For 10 point defects in crystals that contain tellurium, the change in volume per atom and distance to the site's neighbours were calculated with PET-OMAD-S using UPET, and the results are given below.

```
crystal	crystal structure	defect	change in volume (%)	mean distance to neighbours (Å)
SnTe	rock salt	I-doped, cell of 32 atoms	1.10	3.26
Bi2Sb4Te7Se2	Cm	14.3% I	2.45	3.23
PbTe	NiAs type	Bi-doped, cell of 32 atoms	-0.09	3.19
ZrTe	WC type	Ti-doped, cell of 36 atoms	-0.61	2.84
ZnTe	zinc blende	3.7% Cl	-0.11	2.74
HgCdTe2	P-4m2	25% Al	-0.82	2.68
CdTe	wurtzite	12.5% Al	-0.95	2.67
FeTe2	Pnnm	25% Co	0.41	2.56
Ag2SnTe2Se	Cm	Cu-doped, cell of 36 atoms	-1.23	2.52
Cd4Te2SeS	R3m	Al-doped, cell of 32 atoms	-0.87	2.52
```

A larger change in volume per atom generally went together with a larger distance to the site's neighbours. One exception was FeTe2 with 25% Co: its change in volume per atom was larger than that of Ti-doped ZrTe (0.41 % against −0.61 %), yet its distance to the site's neighbours was smaller (2.56 Å against 2.84 Å).